Results for sheets that contain selenium: electron affinity and ionisation energy

In the table, calculated values of the electron affinity and ionisation energy are given for 10 sheets that contain selenium. The calculations were performed with GPAW at the HSE06@PBE level. The calculations were based on structures relaxed in advance with rev-vdW-DF2.

```
crystal        form  electron affinity (eV)  ionisation energy (eV)
GeSnSe2    2 layers                    3.78                    4.93
ZrSe2      3 layers                    4.81                    5.97
PtSnSe3S   2 layers                    4.83                    5.98
WSe2       3 layers                    3.45                    5.09
GeSe       3 layers                    3.40                    4.78
ZrSeS      3 layers                    4.81                    6.30
MoSe2      4 layers                    3.72                    5.18
Sn4TeSe2S  2 layers                    3.51                    4.17
GeSnTeSe   4 layers                    3.82                    4.83
SnSe       2 layers                    3.38                    4.64
```

Among the crystals listed, the electron affinity is largest for PtSnSe3S, at 4.83 eV, and smallest for SnSe, at 3.38 eV. A larger electron affinity is, in most cases, accompanied by a higher ionisation energy. A departure from this tendency is seen for Sn4TeSe2S and GeSe. Although the electron affinity of Sn4TeSe2S (3.51 eV) is larger than that of GeSe (3.40 eV), its ionisation energy is lower, at 4.17 eV against 4.78 eV. An exception is likewise recorded for GeSnTeSe relative to WSe2. The larger electron affinity belongs to GeSnTeSe, at 3.82 eV against 3.45 eV, yet an ionisation energy of 4.83 eV is obtained for GeSnTeSe, which is lower than the 5.09 eV of WSe2. A mean electron affinity of 4.38 eV is obtained for the 3 crystals that contain sulfur, compared with 3.77 eV for the rest.